## Crystals that contain calcium: computed band gap and density

Each row is one of 8 crystals that contain calcium. The columns hold the band gap and density. We calculated them in SIESTA 5.4.2 with RPBE.

```
crystal           structure  band gap (eV)  density (g/cm³)
CaZrO3     cubic perovskite          3.231             4.12
Ca2CrWO8              I-4m2          2.812             4.00
CaTiO3               I4/mcm          2.196             3.83
CaPdCl6                 R-3          0.974             2.85
CaPdBr6                 R-3          0.579             4.19
CaHg5                P6/mmm          0.000            11.46
CaSi                   Cmcm          0.000             2.32
Ca2InAuO4            P4/mmm          0.000             6.15
```

The band gap and the density do not follow each other in any clear way in this set. The density spans a range from 2.32 g/cm³ for CaSi to 11.46 g/cm³ for CaHg5.